We calculated the defect formation energy, outward shift of the neighbours and maximum shift of a host atom of 12 tin vacancies with SevenNet-l3i5 as implemented in SevenNet, and the values are collected in the table.

| crystal | crystal structure | defect | defect formation energy (eV) | mean outward shift of neighbours (Å) | max. shift of a host atom (Å) |
|---|---|---|---|---|---|
| SiGe4Sn3 | P3m1 | Sn vacancy (site 1 of 3), cell of 31 atoms | 1.40 | -0.40 | 0.442 |
| Si4Ge7Sn3 | I-4m2 | Sn vacancy (site 2 of 2), cell of 27 atoms | 1.84 | -0.42 | 0.424 |
| SnSe2 | – | Sn vacancy, sheet, cell of 35 atoms | 3.83 | 0.13 | 0.129 |
| Si7Sn5 | P3m1 | Sn vacancy (site 5 of 5), cell of 35 atoms | 2.38 | -0.54 | 0.551 |
| Ge2Sn3 | R-3m | Sn vacancy (next to 4 Sn), cell of 29 atoms | 0.72 | -0.46 | 0.478 |
| Si2Ge3Sn | P3m1 | Sn vacancy (site 1 of 2), cell of 35 atoms | 1.17 | -0.48 | 0.527 |
| TiSnO4 | Pmn2_1 | Sn vacancy, cell of 23 atoms | 10.55 | 0.14 | 0.270 |
| Mg2SnS3 | Immm | Sn vacancy, cell of 29 atoms | -0.12 | 0.03 | 0.270 |
| TaSnS2 | P6_3/mmc | Sn vacancy, cell of 31 atoms | 0.36 | -0.05 | 0.046 |
| Sn | fcc | Sn vacancy, cell of 26 atoms | 0.26 | -0.05 | 0.054 |
| Cu6GeSn | Pmm2 | Sn vacancy, cell of 31 atoms | 1.42 | -0.11 | 0.165 |
| Sn3Te2Se | P-3m1 | Sn vacancy (next to 6 Te), cell of 23 atoms | 0.66 | 0.00 | 0.144 |

The maximum shift of a host atom ranged from 0.046 Å for the Sn vacancy in TaSnS2 to 0.551 Å for the Sn vacancy in Si7Sn5. A tendency was seen for the maximum shift of a host atom to be smaller in crystals with a larger outward shift of the neighbours. For the Sn vacancy in TiSnO4 and the Sn vacancy in TaSnS2, the relation was reversed: the Sn vacancy in TiSnO4 had the larger outward shift of the neighbours (0.14 Å, compared with -0.05 Å), yet its maximum shift of a host atom (0.270 Å) was larger than that of the Sn vacancy in TaSnS2 (0.046 Å). The Sn vacancy in Mg2SnS3 and the Sn vacancy in Sn were also an exception: the Sn vacancy in Mg2SnS3 had the larger outward shift of the neighbours (0.03 Å against -0.05 Å), yet its maximum shift of a host atom was larger than that of the Sn vacancy in Sn (0.270 Å against 0.054 Å). For the 4 crystals that contain silicon, the maximum shift of a host atom averaged 0.486 Å. The other crystals averaged 0.195 Å. The defects carried no charge, and the pure elements served as the reference for exchanged atoms in their energies.